I ran PBEsol calculations in VASP on 7 crystals of space group Cm to get their maximum atomic spin moment, formation energy, density and volume per atom. The table gives the results.

\begin{tabular}{lrrrr}
\hline
crystal & max. spin moment of an atom (μB) & formation energy (eV/atom) & density (g/cm³) & volume per atom (Å³) \\
\hline
LaTi2RuO6 & 2.56 & -2.51 & 6.101 & 11.8 \\
Ba2FeNiF8 & 3.76 & -2.85 & 5.135 & 14.6 \\
ZrTi2VO8 & 0.89 & -3.03 & 4.072 & 12.4 \\
ZnCoS2 & 1.63 & -0.46 & 4.471 & 17.5 \\
FePd5 & 3.21 & -0.04 & 11.451 & 14.2 \\
Fe2NiPdB2 & 2.29 & -0.20 & 8.719 & 9.5 \\
Co4NiCu5 & 1.58 & 0.14 & 9.355 & 10.9 \\
\hline
\end{tabular}

As a rule, a higher formation energy goes with a higher density in this table. ZnCoS2 does not fit this: its formation energy is higher than that of LaTi2RuO6 (-0.46 eV/atom against -2.51 eV/atom), yet its density is lower (4.471 g/cm³ against 6.101 g/cm³). Co4NiCu5 has the highest formation energy in the table, 0.14 eV/atom, and ZrTi2VO8 the lowest, -3.03 eV/atom.